Volume per atom and density for a set of crystals of space group P-3m1 that contain oxygen

We calculated the volume per atom and density of 10 crystals of space group P-3m1 that contain oxygen with PBE in VASP and give the results in the table. The mean atomic mass is not a calculated result. It follows directly from the formula.

| crystal | volume per atom (Å³) | mean atomic mass (u) | density (g/cm³) |
|---|---|---|---|
| W2B2O | 10.2 | 81 | 13.3 |
| Ga2O3 | 10.8 | 37 | 5.7 |
| Ta2SiO2 | 12.8 | 84 | 11.0 |
| Zn4O | 13.7 | 56 | 6.7 |
| YZr2O2 | 15.3 | 61 | 6.6 |
| Ga2SnO | 17.5 | 69 | 6.5 |
| Li3ZrO | 17.6 | 26 | 2.4 |
| CdS2O2 | 18.1 | 42 | 3.8 |
| Ba3O2 | 29.1 | 89 | 5.1 |
| Rb3NaO2 | 34.5 | 52 | 2.5 |

Crystals with a larger volume per atom mostly have a lower density, though not in every case. One case against the tendency: Zn4O has a volume per atom of 13.7 Å³ and Ga2O3 one of 10.8 Å³, but the density of Zn4O (6.7 g/cm³) is higher than that of Ga2O3 (5.7 g/cm³).

Why is Zn4O denser than Ga2O3 when each of its atoms takes up more room? Its mean atomic mass is 56 u, compared with 37 u for Ga2O3. Since density is mean atomic mass over volume per atom, this difference in mass decides the matter. The volume per atom ranges from 10.2 Å³ for W2B2O up to 34.5 Å³ for Rb3NaO2.